Below are calculated degree of spin polarisation near the Fermi level, Fermi velocity and net spin moment per atom for 19 crystals that contain iron. The calculations used AM05 and ran in SIESTA. A separate method, PBEsol, was used earlier to relax the crystal structures.

```
crystal,structure,degree of spin polarisation (%),mean Fermi velocity (×10⁵ m/s),net moment per atom (μB)
MnFeTe2,P-3m1,15.16,3.4,1.21
FePt,R-3m,50.37,4.4,1.57
FeNi,P4/mmm,30.09,4.5,1.58
FeCo2Pt,Pmm2,55.00,2.6,1.56
FeAs,rock salt,64.61,2.9,1.14
FePt,CsCl type,82.13,3.0,1.72
Fe2PdPt,Pmmm,47.35,4.5,1.63
FePt,P4/mmm,38.49,5.2,1.61
FeAs,P6_3/mmc,49.43,2.3,0.83
FeCoPd,P3m1,71.77,2.4,1.56
FeSi,zinc blende,67.96,2.0,0.47
VAlFeCo,F-43m,66.69,1.6,0.23
FeAs,NiAs type,36.84,3.2,0.46
FeNi3,Cu3Au type,58.42,3.3,1.18
FeSi,rock salt,57.62,2.5,0.52
Fe2Co,Fmmm,30.50,3.5,2.23
Fe2PI,R-3m,47.10,2.0,0.49
FeCo2Ni,I4/mmm,59.80,3.0,1.57
FeCo,P2_1/m,64.66,3.2,2.15
```

Sort the crystals by net spin moment per atom, and the Fermi velocity mostly climbs along with it. FeCoPd and FeAs (NiAs type) go against the trend. The net spin moment per atom is 1.56 μB for FeCoPd and 0.46 μB for FeAs (NiAs type). But the Fermi velocity is 2.4 ×10⁵ m/s for FeCoPd and 3.2 ×10⁵ m/s for FeAs (NiAs type), so it is lower for FeCoPd. The Fermi velocity ranges from 1.6 ×10⁵ m/s for VAlFeCo up to 5.2 ×10⁵ m/s for FePt (P4/mmm). Split the table in two. The 5 crystals that contain platinum average 3.9 ×10⁵ m/s in Fermi velocity, the rest 2.8 ×10⁵ m/s. Similar net spin moment per atom does not mean similar Fermi velocity. FePt (R-3m) and FeCo2Pt show this, with a net spin moment per atom of 1.57 μB and 1.56 μB but a Fermi velocity of 4.4 ×10⁵ m/s and 2.6 ×10⁵ m/s.